Using VASP 6.6.1 at the SG4 level, I obtained the density of states near the Fermi level and mean nearest-neighbour distance of 12 crystals of space group P4/mmm, as listed below. The mean atomic mass is not a result of my calculations. It follows directly from the formula.

\begin{tabular}{lrrr}
\hline
crystal & DOS within 0.2 eV of the Fermi level (states/eV per atom) & mean atomic mass (u) & mean nearest-neighbour distance (Å) \\
\hline
Sc2GaAg & 0.9 & 66.88 & 2.91 \\
Sc2AlGa & 0.4 & 46.65 & 2.89 \\
Sc2ZnGa & 0.7 & 56.25 & 2.87 \\
Sc2GaCu & 0.9 & 55.80 & 2.84 \\
NbRhIr2 & 0.4 & 145.06 & 2.73 \\
TaAl2Cu & 0.3 & 74.61 & 2.73 \\
TaCuIr2 & 0.2 & 157.23 & 2.68 \\
Ti3Ru2Mo & 0.7 & 73.62 & 2.66 \\
Ti3Cu2Mo & 1.2 & 61.11 & 2.65 \\
Ti3Ni2Mo & 1.2 & 59.49 & 2.61 \\
TaCo2Cu & 0.2 & 90.59 & 2.52 \\
Ca2Ni2O5 & 0.7 & 30.84 & 2.00 \\
\hline
\end{tabular}

Among these crystals, the mean nearest-neighbour distance of Sc2GaAg is largest, at 2.91 Å, while that of Ca2Ni2O5 is smallest, at 2.00 Å. Knowing the mean nearest-neighbour distance of a crystal in this table tells me little about its mean atomic mass. Although TaCuIr2 and Ti3Cu2Mo have nearly equal mean nearest-neighbour distances, 2.68 Å and 2.65 Å, their mean atomic masses of 157.23 u and 61.11 u are clearly different.